# Results for crystals that contain tantalum: volume per atom and shear modulus

Calculations with PET-OMat-S+D3(BJ) in UPET 0.3.1 provided the volume per atom and shear modulus of 9 crystals that contain tantalum, which are listed in the table below.

```
crystal	volume per atom (Å³)	shear modulus (GPa)
TaBiCl8 (P2)	29.2	4
TaGaCl8 (P2)	28.2	4
TaAlCl8 (P2)	28.1	4
YTaCl8 (P2)	27.9	5
TaCu3TeSe3 (R3m)	22.3	24
TaNbSb2 (Cc)	20.8	65
TaRuSb (half-Heusler)	19.2	59
TaVMo2O11 (R3m)	15.1	32
Ti2TaVO8 (Cm)	12.6	60
```

The shear modulus and the volume per atom tend to move in opposite directions: where the shear modulus is higher, the volume per atom is mostly smaller. TaNbSb2 and TaVMo2O11 run against this tendency. TaNbSb2 has the higher shear modulus of the two (65 GPa and 32 GPa), while its volume per atom is larger (20.8 Å³ and 15.1 Å³). Whether each of these crystals can actually be made is not established by such calculations. Some are known only on paper.